# Calculated density, effective hole mass, formation energy and minimum direct gap of crystals that contain scandium

This table contains calculated density, effective hole mass, formation energy and minimum direct gap for 13 crystals that contain scandium. Method: rev-vdW-DF2. Program: VASP 6.6.1.

| crystal | density (g/cm³) | hole mass (mₑ) | formation energy (eV/atom) | minimum direct gap (eV) |
|---|---|---|---|---|
| ScGeSb3Te7 (P3m1) | 6.1 | 0.13 | -0.345 | 0.5 |
| ScSnSbTe4 (R3m) | 6.0 | 0.39 | -0.558 | 0.5 |
| ScGeBi3Se7 (P3m1) | 6.7 | 0.32 | -0.624 | 0.6 |
| ScGe2BiTe5 (P3m1) | 6.4 | 0.18 | -0.434 | 0.7 |
| ScGeBi3Te7 (P3m1) | 7.0 | 0.18 | -0.401 | 0.7 |
| ScSbTeSe2 (P2/m) | 5.4 | 0.27 | -0.838 | 0.9 |
| Sc2Ge2S5 (P-3m1) | 3.5 | 0.55 | -1.263 | 0.9 |
| ScInH2F2 (R3m) | 3.5 | 0.61 | -1.558 | 1.3 |
| Sc2B3N5 (Fmm2) | 3.1 | 1.33 | -1.127 | 1.4 |
| ScGa2BN4 (P3m1) | 5.2 | 0.71 | -0.646 | 2.3 |
| ScB7N8 (Cmm2) | 2.7 | 2.01 | -1.024 | 2.3 |
| LaScO3 (P2/m) | 5.5 | 1.59 | -3.580 | 3.1 |
| ScB5N6 (Cm) | 3.1 | 2.04 | -1.278 | 3.1 |

A larger effective hole mass mostly goes with a lower density in this set. The tendency does not hold in every case. Compare LaScO3 and Sc2Ge2S5: the former has the larger effective hole mass (1.59 mₑ against 0.55 mₑ), but its density is higher (5.5 g/cm³ against 3.5 g/cm³).

Calculations of this kind do not show whether all of these crystals can be made. Some exist only on paper.